Films with (010) faces: surface energy, minimum direct gap and ionisation energy

We calculated the surface energy, minimum direct gap and ionisation energy of 9 films with (010) faces with PBEsol in VASP, and the table summarizes the results.

```
crystal          crystal structure    film  surface energy (J/m²)  minimum direct gap (eV)  ionisation energy (eV)
AlB3P2N2(010)                   Cm   7.6 Å                  0.716                     0.91                     4.9
Al2In2AsN3(010)                 Cm   3.5 Å                  0.617                     1.87                     5.4
GaIn2SbAs2(010)                 Cm   6.4 Å                  0.539                     0.67                     4.8
Ga2InAs3(010)               Cmc2_1   7.1 Å                  0.530                     1.02                     4.9
Mg5Se2S3(010)                   Cm   4.1 Å                  0.495                     3.33                     6.6
BiSbTe2S(010)                   Pm  10.5 Å                  0.408                     0.60                     4.9
Zn5TeSe2S2(010)               Imm2   8.0 Å                  0.390                     1.53                     5.2
AlGaSe3(010)                    Cm   7.6 Å                  0.290                     0.96                     5.3
CsI3(010)                     Pnma  10.2 Å                  0.064                     1.86                     5.6
```

Crystals with a higher ionisation energy mostly have a larger minimum direct gap as well, though this is a tendency and not a strict rule. BiSbTe2S(010) and GaIn2SbAs2(010) go against this trend. BiSbTe2S(010) has the higher ionisation energy of the two (4.9 eV against 4.8 eV), yet its minimum direct gap (0.60 eV) is smaller than that of GaIn2SbAs2(010) (0.67 eV).

Averaged over the 3 crystals that contain selenium, the ionisation energy is 5.7 eV. For the remaining crystals the mean is 5.1 eV. Of all the crystals listed, Mg5Se2S3(010) has the highest ionisation energy, at 6.6 eV. The lowest value belongs to GaIn2SbAs2(010), at 4.8 eV.